This entry gives density of states near the Fermi level and Fermi velocity for 13 crystals of space group Fm-3m. The values come from PBE calculations in SIESTA. Mean atomic mass comes from the formula alone, not from the calculations.

```
crystal,DOS within 0.2 eV of the Fermi level (states/eV per atom),mean atomic mass (u),mean Fermi velocity (×10⁵ m/s)
Ni3Sn,0.744,73.70,4.46
NbW3,0.415,161.11,7.62
Cu3Sn,0.217,77.34,12.19
Li3Hg,0.404,55.35,8.17
BaSr3,1.052,100.05,2.42
Ca3Cd,0.907,58.16,2.90
NiCu3,0.432,62.33,5.60
LaMg3,0.517,52.96,5.49
Ca3In,0.660,58.76,4.44
Li3Mg,0.537,11.28,7.36
Ni3Sb,0.699,74.46,4.92
AlCu3,0.267,54.41,11.87
Cu3Pt,0.313,96.43,7.66
```

Density of states near the Fermi level ranges from 0.217 states/eV per atom for Cu3Sn to 1.052 states/eV per atom for BaSr3. The Fermi velocity mostly runs against the density of states near the Fermi level. A higher density of states near the Fermi level tends to mean a lower Fermi velocity. Ni3Sn goes against this: its density of states near the Fermi level is higher than that of Ca3In (0.744 states/eV per atom against 0.660 states/eV per atom), yet its Fermi velocity is higher (4.46 ×10⁵ m/s against 4.44 ×10⁵ m/s). The mean density of states near the Fermi level is 0.307 states/eV per atom over the 4 crystals that contain copper. Over the others it is 0.659 states/eV per atom.